Density of states near the Fermi level and work function of films that contain zinc

Below are 8 films that contain zinc. For each one the table gives the density of states near the Fermi level and work function, as calculated with LDA in SIESTA 5.4.2. The geometries come from an earlier relaxation with PBEsol.

| crystal | crystal structure | film | DOS within 0.2 eV of the Fermi level (states/eV per atom) | work function (eV) |
|---|---|---|---|---|
| ZnCrFeCo(110) | F-43m | 6.1 Å | 1.17 | 4.423 |
| ZnGa3Au4(001) | – | 13 Å, Zn at the surface | 0.28 | 3.997 |
| Zn2Co3Pt15(111) | – | 11 Å, Zn at the surface | 1.37 | 5.437 |
| Zr4ZnPt(100) | C2/m | 21.7 Å | 1.04 | 3.425 |
| Zr2ZnAl2Ni(010) | C2/m | 7.6 Å | 0.92 | 3.871 |
| Li2ZnGe(110) | F-43m | 6.5 Å | 0.34 | 3.822 |
| Zn2Cu5(001) | C2/m | 5.8 Å | 0.28 | 4.669 |
| ZnNi(110) | P4/mmm | 5.7 Å | 0.42 | 4.345 |

No clear pattern connects density of states near the Fermi level with work function across the table.